## Calculated minimum direct gaps of crystals of space group I-42m

For 9 crystals of space group I-42m, the minimum direct gaps given here were calculated with r2SCAN, using GPAW. While the other quantities are calculated, the mean atomic mass is fixed by the chemical formula.

```
crystal    minimum direct gap (eV)  mean atomic mass (u)
SrAl2PbO6                    0.285                 44.48
GaIn3S4                      0.366                 67.80
InAgSn2O6                    0.741                 55.61
Cd4Te3Se                     1.059                113.93
Na3BiO4                      2.116                 42.74
Li2GePbS4                    2.675                 52.74
ZrTi2GeO8                    3.144                 32.30
CaHf2PbO6                    3.884                 70.03
Cs3TaO8                      3.971                 58.97
```

Within this table, the mean atomic mass and the minimum direct gap show no clear relation to each other. At the upper end of the minimum direct gap values stands Cs3TaO8, with 3.971 eV. At the lower end stands SrAl2PbO6, with 0.285 eV.